Point defects in crystals that contain gallium: change in volume per atom and distance to the site's neighbours

The table lists the change in volume per atom and distance to the site's neighbours of 9 point defects in crystals that contain gallium, calculated with MACE-MPA-0 in MACE 0.3.16.

```
crystal     crystal structure                                          defect  change in volume (%)  mean distance to neighbours (Å)
Al2GaIn3N6               P3m1                      As-doped, cell of 36 atoms                  3.68                             2.44
GaIn2BiP2                P3m1  25% Se, −1% biaxial strain in the (0001) plane                  3.19                             2.73
La3GaO                  Pm-3m                      Cl-doped, cell of 40 atoms                  3.08                             2.67
AlGa2In2N5               Imm2                                           20% C                  1.83                             2.07
Ga3InN4                    Pc                                         12.5% C                  0.83                             2.03
GaAl3N4                 Pm-3m                      Mg-doped, cell of 32 atoms                  0.49                             2.11
AlGaB4N6                 P3m1                      Ge-doped, cell of 48 atoms                  0.18                             1.83
GaIn5As3N3               P31m                                        6.67% Ge                  0.16                             2.50
NbGa3                  I4/mmm                                        11.1% Mo                 −0.37                             2.82
```

In this table, the distance to the site's neighbours and the change in volume per atom show no clear relation. Of all crystals listed, As-doped Al2GaIn3N6 has the largest change in volume per atom (3.68 %), while NbGa3 with 11.1% Mo has the smallest change in volume per atom (−0.37 %).